Listed below are 11 films that contain tungsten together with their surface energy and density of states near the Fermi level. These values were obtained from calculations with PBEsol performed in Quantum ESPRESSO 7.5.

| crystal | crystal structure | film | surface energy (J/m²) | DOS within 0.2 eV of the Fermi level (states/eV per atom) |
|---|---|---|---|---|
| TaWN2(11-20) | P3m1 | 7.6 Å | 1.52 | 0.5 |
| VW2CN2(010) | Amm2 | 4.3 Å | 3.21 | 0.7 |
| TaVWSi6(110) | I4mm | 9.0 Å | 2.42 | 0.7 |
| Ta4WC5(010) | Immm | 6.6 Å | 1.78 | 0.5 |
| WMo2Si6(001) | Immm | 19.2 Å | 2.93 | 0.3 |
| TaNbW2O8(010) | Cmm2 | 10.5 Å | 1.52 | 0.4 |
| WMo(100) | Cmmm | 4.7 Å | 4.17 | 2.0 |
| WO2(100) | rutile | 5.0 Å | 1.99 | 0.5 |
| FeW3(110) | Fm-3m | 6.5 Å | 3.24 | 1.0 |
| TiW(100) | Cmmm | 11.0 Å | 2.89 | 1.3 |
| WMo2N3(11-20) | P-6m2 | 8.5 Å | 2.20 | 0.6 |

Separating the 4 crystals that contain tantalum from the others gave a mean surface energy of 1.81 J/m² for the former and 2.95 J/m² for the latter. Crystals with a higher density of states near the Fermi level generally also had a higher surface energy. This did not hold for TaWN2(11-20) and WMo2Si6(001). The density of states near the Fermi level of TaWN2(11-20), 0.5 states/eV per atom, exceeded that of WMo2Si6(001), 0.3 states/eV per atom, but the surface energy of TaWN2(11-20) was lower, at 1.52 J/m² against 2.93 J/m².